On the volume per atom, elastic constant C12, band gap and elastic constant C33 of crystals that contain strontium

Set out below are the volume per atom, elastic constant C12, band gap and elastic constant C33 of 10 crystals that contain strontium. Every value was calculated with the unnamed plane-wave code, using r2SCAN.

```
crystal,volume per atom (Å³),C12 (GPa),band gap (eV),C33 (GPa)
RbSr2AsBr2 (P-6m2),35.55,19.9,0.9,50.15
SrMgSi (P-6m2),27.97,34.0,0.0,58.09
SrMg2Si2 (P-3m1),26.14,43.4,0.0,57.47
SrGe4 (I4/mmm),22.63,35.7,0.0,72.02
SrCdSnH2 (P3m1),19.41,35.7,0.0,47.86
SrO (NiAs type),16.91,68.1,3.5,238.55
Sr2HfNbO6 (P4/mmm),13.57,82.5,0.0,356.97
SrMnTeO6 (P312),13.45,105.9,2.3,126.16
Sr2LiRuO6 (I4/m),11.90,48.6,0.0,125.06
SrMnSO6 (P312),11.68,117.4,1.9,170.80
```

In most cases, the crystal with the higher elastic constant C33 of a given pair is also the one with the higher elastic constant C12. Compare SrO with SrMnTeO6. With 238.55 GPa against 126.16 GPa, SrO has a higher elastic constant C33, yet its elastic constant C12 of 68.1 GPa is lower than the 105.9 GPa of SrMnTeO6. The elastic constant C33 is highest for Sr2HfNbO6, with 356.97 GPa, and lowest for SrCdSnH2, with 47.86 GPa. If one separates the 5 crystals that contain oxygen from the others, the mean elastic constant C33 is 203.51 GPa in the first group and 57.12 GPa in the second. With elastic constants C33 of 126.16 GPa and 125.06 GPa, SrMnTeO6 and Sr2LiRuO6 are hardly distinguishable in this respect, yet the elastic constant C12 is 105.9 GPa for the one and 48.6 GPa for the other.